### Titanium vacancies in crystals that contain oxygen: outward shift of the neighbours, defect formation energy and maximum shift of a host atom

The table lists outward shift of the neighbours, defect formation energy and maximum shift of a host atom for 10 titanium vacancies in crystals that contain oxygen. We compute every value with MACE-MPA-0+D3(BJ), running MACE 0.3.16.

| crystal | crystal structure | defect | mean outward shift of neighbours (Å) | defect formation energy (eV) | max. shift of a host atom (Å) |
|---|---|---|---|---|---|
| Ba2ZrTiO6 | Fm-3m | Ti vacancy, cell of 39 atoms | 0.086 | 15.0 | 0.1 |
| BaSr2Ti3O9 | P-3m1 | Ti vacancy (site 1 of 2), cell of 29 atoms | 0.099 | 14.0 | 0.1 |
| Sr3Ti2O7 | I4/mmm | Ti vacancy, cell of 23 atoms | 0.059 | 14.7 | 0.2 |
| Ti3GeO8 | P2/m | Ti vacancy (site 1 of 2), cell of 47 atoms | 0.107 | 13.6 | 0.2 |
| BaSrTi2O6 | P4mm | Ti vacancy (site 1 of 2), cell of 29 atoms | 0.117 | 14.2 | 0.3 |
| KLaTi2O6 | Amm2 | Ti vacancy, cell of 39 atoms | 0.075 | 14.4 | 0.3 |
| ZrHfTi2O8 | Cm | Ti vacancy (site 1 of 2), cell of 35 atoms | 0.143 | 14.2 | 0.4 |
| Ba2TiO4 | I4/mmm | Ti vacancy, cell of 34 atoms | 0.248 | 13.6 | 0.4 |
| HfTi3O8 | P2/m | Ti vacancy (site 1 of 2), cell of 23 atoms | 0.313 | 13.4 | 0.9 |
| ZrTi2Pb3O9 | Cmm2 | Ti vacancy, cell of 29 atoms | 0.492 | 11.8 | 1.0 |

If we scan the defect formation energy column, the Ti vacancy in Ba2ZrTiO6 comes out on top and the Ti vacancy in ZrTi2Pb3O9 ends up at the bottom. Outward shift of the neighbours and defect formation energy tend to pull in opposite directions here: a larger outward shift of the neighbours usually comes with a lower defect formation energy. Not every pair follows it. The Ti vacancy in ZrHfTi2O8 has an outward shift of the neighbours of 0.143 Å and the Ti vacancy in Ti3GeO8 one of 0.107 Å, but the defect formation energy of the Ti vacancy in ZrHfTi2O8 is 14.2 eV, which is higher than the 13.6 eV of the Ti vacancy in Ti3GeO8.